This brief covers 10 crystals that contain cobalt. Their mean nearest-neighbour distance and formation energy, as listed in the table, were calculated with PBE in CP2K 2026.2.

```json
[
  {"crystal": "Al5CoAg (Cm)", "mean nearest-neighbour distance (Å)": 2.56, "formation energy (eV/atom)": -0.10},
  {"crystal": "TaCo3Ru3Mo (Pm)", "mean nearest-neighbour distance (Å)": 2.59, "formation energy (eV/atom)": -0.10},
  {"crystal": "CoPd2PtSi4 (Pm)", "mean nearest-neighbour distance (Å)": 2.38, "formation energy (eV/atom)": -0.54},
  {"crystal": "Al2CoCu2 (R3m)", "mean nearest-neighbour distance (Å)": 2.52, "formation energy (eV/atom)": -0.01},
  {"crystal": "TiAlCoNi (P4mm)", "mean nearest-neighbour distance (Å)": 2.54, "formation energy (eV/atom)": -0.51},
  {"crystal": "TiAl2Co3 (P-3m1)", "mean nearest-neighbour distance (Å)": 2.49, "formation energy (eV/atom)": -0.59},
  {"crystal": "Co2PtGe (Heusler)", "mean nearest-neighbour distance (Å)": 2.58, "formation energy (eV/atom)": 0.02},
  {"crystal": "Al2CoCu (P4/mmm)", "mean nearest-neighbour distance (Å)": 2.50, "formation energy (eV/atom)": -0.40},
  {"crystal": "NaCoO2 (R3m)", "mean nearest-neighbour distance (Å)": 2.06, "formation energy (eV/atom)": -1.27},
  {"crystal": "MgCo2O4 (spinel)", "mean nearest-neighbour distance (Å)": 1.94, "formation energy (eV/atom)": -1.52}
]
```

A larger mean nearest-neighbour distance is, for the most part, accompanied by a higher formation energy. The tendency does not hold for Al5CoAg and Al2CoCu2. Although Al5CoAg has a larger mean nearest-neighbour distance (2.56 Å, against 2.52 Å for Al2CoCu2), its formation energy of -0.10 eV/atom is lower than the -0.01 eV/atom of Al2CoCu2.